Listed below are the maximum atomic spin moment, distance to the site's neighbours and change in volume per atom of 6 gadolinium-doped crystals, as calculated with r2SCAN in VASP 6.6.1.

| crystal | crystal structure | defect | max. spin moment of an atom (μB) | mean distance to neighbours (Å) | change in volume (%) |
|---|---|---|---|---|---|
| TiO2 | I4_1/amd | Gd-doped, cell of 30 atoms | 6.724 | 2.2197 | 5.2 |
| Bi2SeO2 | I4/mmm | Gd-doped, cell of 25 atoms | 6.760 | 2.3277 | −0.3 |
| MoP | WC type | Gd-doped, cell of 36 atoms | 6.795 | 2.6073 | 2.7 |
| InCuSe2 | I-42d | Gd-doped, cell of 32 atoms | 6.804 | 2.7518 | 1.2 |
| Ag | fcc | Gd-doped, cell of 27 atoms | 6.850 | 2.9792 | 2.5 |
| InSb | zinc blende | Gd-doped, cell of 32 atoms | 6.851 | 2.9985 | 1.3 |

The maximum atomic spin moment is largest for Gd-doped InSb (6.851 μB) and smallest for Gd-doped TiO2 (6.724 μB). Ordering the table by distance to the site's neighbours reproduces the order by maximum atomic spin moment exactly.